We calculate the density of states near the Fermi level and mean nearest-neighbour distance of 13 crystals of space group P-6m2 with LDA in SIESTA, and the table below gives the results. Unlike the other columns, the mean atomic mass follows directly from the formula.

| crystal | DOS within 0.2 eV of the Fermi level (states/eV per atom) | mean nearest-neighbour distance (Å) | mean atomic mass (u) |
|---|---|---|---|
| GaInN2 | 0.015 | 2.0488 | 53.1 |
| AlBC | 0.186 | 1.9443 | 16.6 |
| ZnSiN2 | 0.259 | 1.7973 | 30.4 |
| Zn3Pd | 0.298 | 2.5912 | 75.6 |
| CaZnGeSb2 | 0.307 | 2.7622 | 84.3 |
| TaSnSe4 | 0.508 | 2.6704 | 102.6 |
| ReMoS4 | 0.526 | 2.3874 | 68.4 |
| CuRu3 | 0.697 | 2.5865 | 91.7 |
| RhRu3 | 0.823 | 2.6115 | 101.5 |
| ReSeS | 0.834 | 2.4634 | 99.1 |
| WSbI | 0.897 | 2.7851 | 144.2 |
| NbSeS | 0.902 | 2.5111 | 68.0 |
| Ru5Mo | 0.907 | 2.6338 | 100.2 |

Of all entries, WSbI shows the largest mean nearest-neighbour distance (2.7851 Å) and ZnSiN2 the smallest mean nearest-neighbour distance (1.7973 Å). Sorting the rows by mean atomic mass shows that the mean nearest-neighbour distance mostly grows along with it, so a higher mean atomic mass tends to mean a larger mean nearest-neighbour distance. The tendency does not hold for RhRu3 and CaZnGeSb2. Although RhRu3 has the higher mean atomic mass of the two, 101.5 u against 84.3 u, its mean nearest-neighbour distance of 2.6115 Å is smaller than the 2.7622 Å of CaZnGeSb2. Likewise, ReSeS shows the higher mean atomic mass (99.1 u, compared with 75.6 u for Zn3Pd), while its mean nearest-neighbour distance is smaller: 2.4634 Å against 2.5912 Å for Zn3Pd.